**Table of volume per atom and net spin moment per atom for crystals of space group P321**

For 10 crystals of space group P321, the volume per atom and net spin moment per atom were calculated with PBE+U using VASP 6.6.1, and the results are collected below.

| crystal | volume per atom (Å³) | net moment per atom (μB) |
|---|---|---|
| TlFeSe2O8 | 17.28 | 0.4 |
| CaCrInF6 | 16.62 | 0.3 |
| KFeSe2O8 | 16.61 | 0.4 |
| InFeAgF6 | 14.94 | 0.4 |
| Fe2Ge4Pb3O14 | 13.91 | 0.0 |
| Mn2AgF6 | 13.72 | 1.0 |
| NaNiSnF6 | 13.61 | 0.1 |
| NaGaFeF6 | 12.81 | 0.4 |
| AlNiAgF6 | 12.54 | 0.2 |
| MgFeCuF6 | 12.04 | 0.6 |

Of all entries, Mn2AgF6 has the largest net spin moment per atom, at 1.0 μB, and Fe2Ge4Pb3O14 the smallest net spin moment per atom, at 0.0 μB. Knowing the volume per atom of a crystal here says little about its net spin moment per atom. Mn2AgF6 and NaNiSnF6 have nearly the same volume per atom, 13.72 Å³ and 13.61 Å³, but their net spin moment per atom differs clearly, 1.0 μB against 0.1 μB.